**Crystals of space group P4/mmm that contain platinum compared by transverse speed of sound, density and elastic constant C33**

We use VASP 6.6.1 to calculate, with r2SCAN, the transverse speed of sound, density and elastic constant C33 of 8 crystals of space group P4/mmm that contain platinum. The table collects the results.

| crystal | transverse speed of sound (km/s) | density (g/cm³) | C33 (GPa) |
|---|---|---|---|
| LaPt2Sn | 1.32 | 12.53 | 146.6 |
| HgPt | 1.37 | 18.51 | 199.2 |
| K2PtCl4 | 1.64 | 3.39 | 26.0 |
| PdPt | 1.88 | 16.57 | 281.8 |
| NiPt2Sn | 2.25 | 15.50 | 303.7 |
| MnPt | 2.43 | 13.83 | 239.4 |
| NiPt | 2.51 | 16.23 | 296.5 |
| TaPt | 2.55 | 19.31 | 460.7 |

TaPt has the highest elastic constant C33 in the table, 460.7 GPa, and K2PtCl4 has the lowest elastic constant C33, 26.0 GPa. The elastic constant C33 and the transverse speed of sound mostly go up together in this table. LaPt2Sn and K2PtCl4 break the tendency. The elastic constant C33 is higher for LaPt2Sn (146.6 GPa, against 26.0 GPa), while the transverse speed of sound is lower for LaPt2Sn (1.32 km/s, against 1.64 km/s).